### Crystals that contain potassium, minimum optical phonon frequency and volume per atom from calculation

This table gives minimum optical phonon frequency and volume per atom for 7 crystals that contain potassium, all values calculated with PET-OMAD-S in UPET.

\begin{tabular}{lrrr}
\hline
crystal & structure & min. optical phonon at Γ (cm⁻¹) & volume per atom (Å³) \\
\hline
KBiO3 & cubic perovskite & 93.6 & 14.935 \\
KYS2 & R-3m & 102.5 & 24.996 \\
KMgAs & P4/nmm & 98.6 & 26.345 \\
K2AuP & Cmcm & 44.0 & 27.209 \\
K5NaSe3 & P-62m & -31.0 & 35.477 \\
KLaSn2Te6 & P4/mmm & -56.3 & 36.639 \\
KNa2 & P6\_3/mmc & 32.3 & 46.679 \\
\hline
\end{tabular}

In most cases the volume per atom is smaller where the minimum optical phonon frequency is higher. KYS2 departs from this: its minimum optical phonon frequency is higher than that of KBiO3 (102.5 cm⁻¹ against 93.6 cm⁻¹), yet its volume per atom is larger (24.996 Å³ against 14.935 Å³). Of the crystals listed, KYS2 has the highest minimum optical phonon frequency (102.5 cm⁻¹) and KLaSn2Te6 the lowest minimum optical phonon frequency (-56.3 cm⁻¹). Negative values among the tabulated phonon frequencies correspond to imaginary modes, meaning that the structure in this form is not stable.